Here we look at 15 crystals of four elements. For each one, PBE+D3(BJ) calculations in VASP gave the formation energy, density of states near the Fermi level and mean nearest-neighbour distance shown in the table.

| crystal | formation energy (eV/atom) | DOS within 0.2 eV of the Fermi level (states/eV per atom) | mean nearest-neighbour distance (Å) |
|---|---|---|---|
| TaSbAs2Cl2 (P-6m2) | -0.21 | 0.51 | 2.758 |
| AlPd4RuI2 (I4/mmm) | -0.36 | 0.84 | 2.707 |
| CdHgSbF (P-6m2) | -0.55 | 0.19 | 2.704 |
| InHgSeS (P-6m2) | -0.24 | 0.27 | 2.701 |
| Hf2TiTe3Se3 (Cm) | -1.01 | 0.28 | 2.677 |
| ZrWTeSe3 (P3m1) | -0.68 | 0.51 | 2.648 |
| ZrTiAs2Br2 (P2/m) | -0.84 | 0.42 | 2.591 |
| VAlAs2I2 (Cm) | -0.27 | 0.30 | 2.559 |
| HfVSe2S2 (P-3m1) | -1.05 | 0.38 | 2.518 |
| VPtSe2S2 (P3m1) | -0.56 | 0.48 | 2.449 |
| NbWSeS3 (Cm) | -0.97 | 0.45 | 2.437 |
| MnFeTeSe (Pmm2) | -0.19 | 0.51 | 2.431 |
| LaYC2I2 (Cm) | -1.08 | 0.30 | 2.301 |
| NbWBr2N2 (Cm) | -0.40 | 0.30 | 2.235 |
| CuSe2C2N2 (P-1) | 0.40 | 0.28 | 1.452 |

TaSbAs2Cl2 has the largest mean nearest-neighbour distance, 2.758 Å, and CuSe2C2N2 the smallest, 1.452 Å. Sorting by mean nearest-neighbour distance does not sort the crystals by density of states near the Fermi level in any clear way, so the two seem unrelated in this table. For TaSbAs2Cl2 the mean nearest-neighbour distance is 2.758 Å and the density of states near the Fermi level 0.51 states/eV per atom. For AlPd4RuI2 these are 2.707 Å and 0.84 states/eV per atom: nearly the same mean nearest-neighbour distance, clearly different density of states near the Fermi level.